Change in volume per atom and distance to the site's neighbours across a set of point defects in crystals that contain cadmium

The table covers 9 point defects in crystals that contain cadmium. For each one it lists the change in volume per atom and distance to the site's neighbours, as calculated in SIESTA with WC.

| crystal | crystal structure | defect | change in volume (%) | mean distance to neighbours (Å) |
|---|---|---|---|---|
| Li6Tl5Cd | P3m1 | 4.17% Al | 0.407 | 2.956 |
| HgCdTe2 | R3m | 25% In | 2.066 | 2.894 |
| Li2CdAu | Heusler | 25% Hg | 1.762 | 2.771 |
| ZnCdC2O6 | R-3 | 12.5% Ga | 2.464 | 1.802 |
| Cd2HgTe3 | P3m1 | 25% Ga | −0.500 | 2.765 |
| CdO | rock salt | 12.5% As | 8.651 | 2.541 |
| CdTe | wurtzite | 25% Al | −1.821 | 2.741 |
| ZnCdO2 | R3m | F-doped, cell of 28 atoms | 0.804 | 2.255 |
| ZnCd4Se5 | I-4m2 | 10% P | −1.466 | 2.503 |

Knowing the distance to the site's neighbours of a crystal here tells you little about its change in volume per atom. Among the crystals that contain oxygen, of which there are 3, the change in volume per atom averages 3.973 %. The rest of the table averages 0.075 %.